**Mean nearest-neighbour distance and surface energy for a set of films with (001) faces**

The table below gives calculated values of the mean nearest-neighbour distance and surface energy for 11 films with (001) faces. All calculations used PET-OMat-S as implemented in UPET.

| crystal | crystal structure | film | mean nearest-neighbour distance (Å) | surface energy (J/m²) |
|---|---|---|---|---|
| GeC(001) | rock salt | 10.8 Å | 2.13 | 0.71 |
| ZrTiO4(001) | P2/c | 7.7 Å | 1.94 | 0.96 |
| SiO2(001) | P4_12_12 | 7.0 Å | 1.59 | 1.91 |
| NbIrSi(001) | Pnma | 10.9 Å | 2.49 | 2.64 |
| TaSiGe(001) | C2 | 6.7 Å | 2.61 | 1.70 |
| Ni(001) | fcc | 5.3 Å | 2.45 | 2.46 |
| MoAs(001) | Pnma | 9.6 Å | 2.54 | 1.71 |
| Ti2NbN3(001) | I4/mmm | 12.8 Å | 2.10 | 1.16 |
| BaSe(001) | rock salt | 16.4 Å | 3.30 | 0.29 |
| Ta2VC3(001) | Immm | 9.3 Å | 2.14 | 2.95 |
| TiRuSi(001) | Pnma | 3.6 Å | 2.41 | 2.16 |

At 2.95 J/m², the surface energy of Ta2VC3(001) is the highest in the table. That of BaSe(001), 0.29 J/m², is the lowest. No clear relation between mean nearest-neighbour distance and surface energy is apparent in this table. Similar mean nearest-neighbour distances do not guarantee similar surface energies: GeC(001) and Ta2VC3(001) have mean nearest-neighbour distances of 2.13 Å and 2.14 Å but surface energies of 0.71 J/m² and 2.95 J/m².